The band gaps listed here for 9 crystals of space group Cmmm that contain fluorine are calculated values (PBE+D3(BJ), VASP 6.6.1). The mean atomic mass follows directly from each formula and is not an output of the calculations.

```
crystal   band gap (eV)  mean atomic mass (u)
VF4                0.87                 25.39
BeCdH2F2           3.21                 26.91
GaCuF4             0.00                 34.88
TaPF8              2.49                 36.39
TaAsF8             2.75                 40.79
TaSbF8             2.44                 45.47
ScAuF4             0.84                 52.99
TaBiF8             3.06                 54.19
InAuF4             0.00                 64.63
```

In the series TaPF8 2.49 eV, TaAsF8 2.75 eV, TaSbF8 2.44 eV, TaBiF8 3.06 eV, where one element moves down its group, the band gap does not change in one direction only. The table shows no clear relation between mean atomic mass and band gap. The 4 crystals that contain tantalum have a mean band gap of 2.69 eV, the others one of 0.98 eV.